Using PET-MAD-S 1.6+D3(BJ) in UPET, we calculated the formation energy and minimum optical phonon frequency of 11 crystals that contain yttrium, and the results are listed below. For mean atomic mass, the formula is all that is needed, so this column is not a calculated property.

| crystal | structure | formation energy (eV/atom) | mean atomic mass (u) | min. optical phonon at Γ (cm⁻¹) |
|---|---|---|---|---|
| YAl2InN4 | Pmm2 | -1.101 | 39.21 | -245 |
| YScAlN3 | I4mm | -1.727 | 33.81 | -235 |
| Y3Al5N8 | Cmm2 | -1.498 | 32.11 | -150 |
| Y6AlInN8 | C2/m | -1.677 | 49.21 | -112 |
| YSc2GaN4 | P2/m | -1.637 | 38.07 | -105 |
| YAl2GaN4 | Pmm2 | -1.151 | 33.58 | -92 |
| YGaP2 | P3m1 | -0.732 | 55.14 | 35 |
| YAgSe2 | P3m1 | -1.416 | 88.68 | 59 |
| Y3Sc2GaN6 | Cm | -1.764 | 42.53 | 122 |
| YAl2N3 | P-3m1 | -1.494 | 30.82 | 164 |
| YSc5N6 | C2/m | -2.237 | 33.14 | 165 |

For these crystals, minimum optical phonon frequency and formation energy do not follow each other in any clear way. The 6 crystals that contain aluminium have a mean minimum optical phonon frequency of -112 cm⁻¹. The rest average 55 cm⁻¹.

At the top end of the minimum optical phonon frequency range sits YSc5N6 with 165 cm⁻¹, and at the bottom end sits YAl2InN4 with -245 cm⁻¹. YAl2N3 and YSc5N6 have nearly the same minimum optical phonon frequency (164 cm⁻¹ and 165 cm⁻¹), but their formation energy differs clearly: -1.494 eV/atom against -2.237 eV/atom.

When a phonon frequency in this table is negative, read it as imaginary. That is a sign the structure does not hold in this form. These calculations do not tell us whether all of these crystals can actually be made, and some of them exist only on paper.